Calculated values of density of states near the Fermi level, volume per atom, formation energy and density follow for 7 crystals of three elements. Method: PBE+D3(BJ). Program: GPAW.

| crystal | structure | DOS within 0.2 eV of the Fermi level (states/eV per atom) | volume per atom (Å³) | formation energy (eV/atom) | density (g/cm³) |
|---|---|---|---|---|---|
| VBiTe4 | P-6m2 | 0.58 | 26.8 | -0.0725 | 7.9 |
| TaAsI | P-6m2 | 0.53 | 22.5 | -0.1393 | 9.4 |
| NbPtSe4 | P2/m | 0.61 | 21.3 | -0.4447 | 7.9 |
| V2TeSe3 | P3m1 | 0.58 | 20.0 | -0.5894 | 6.4 |
| TiTeSe | P-6m2 | 0.63 | 23.2 | -0.7718 | 6.1 |
| VWO4 | P-6m2 | 0.30 | 11.0 | -1.9540 | 7.5 |
| TaWO4 | P-6m2 | 0.50 | 12.0 | -2.0671 | 9.9 |

The density of states near the Fermi level of TiTeSe is the highest in the set (0.63 states/eV per atom). The density of states near the Fermi level of VWO4 is the lowest (0.30 states/eV per atom). Crystals with a higher density of states near the Fermi level mostly have a larger volume per atom as well. Compare NbPtSe4 and VBiTe4. Density of states near the Fermi level: 0.61 states/eV per atom and 0.58 states/eV per atom. Volume per atom: 21.3 Å³ and 26.8 Å³. So NbPtSe4 has the higher density of states near the Fermi level but the smaller volume per atom.